The change in volume per atom and distance to the site's neighbours of point defects in crystals that contain aluminium

Calculations with PET-OMat-S in UPET 0.3.1 supplied the change in volume per atom and distance to the site's neighbours of the 9 point defects in crystals that contain aluminium shown in the table.

```
crystal       crystal structure                      defect  change in volume (%)  mean distance to neighbours (Å)
AlGaO3                     C2/m                      25% Ti                  1.66                            2.063
AlGa2Sb3                     Cm                    8.33% Te                  0.87                            2.798
TiNbAlC                   P-3m1  Hf-doped, cell of 32 atoms                  0.80                            2.225
TiAl6Co7                 P4/mmm                    8.33% Ge                  0.27                            2.467
Al2InN3                    P3m1  Cd-doped, cell of 48 atoms                  0.18                            2.191
TiAl3                    I4/mmm  Ge-doped, cell of 36 atoms                 -0.08                            2.838
LiZrAlPd                  F-43m  Hf-doped, cell of 32 atoms                 -0.24                            2.741
ZnAl4CdO8                 F-43m  In-doped, cell of 56 atoms                 -0.40                            2.032
Al5Ga3Sb4As4               P3m1                    6.67% Be                 -1.18                            2.386
```

In these crystals, the distance to the site's neighbours and the change in volume per atom do not appear to be related in any clear way. Although their distance to the site's neighbours is almost equal (2.063 Å for AlGaO3 with 25% Ti, 2.032 Å for In-doped ZnAl4CdO8), the two crystals differ markedly in change in volume per atom, with 1.66 % and -0.40 %.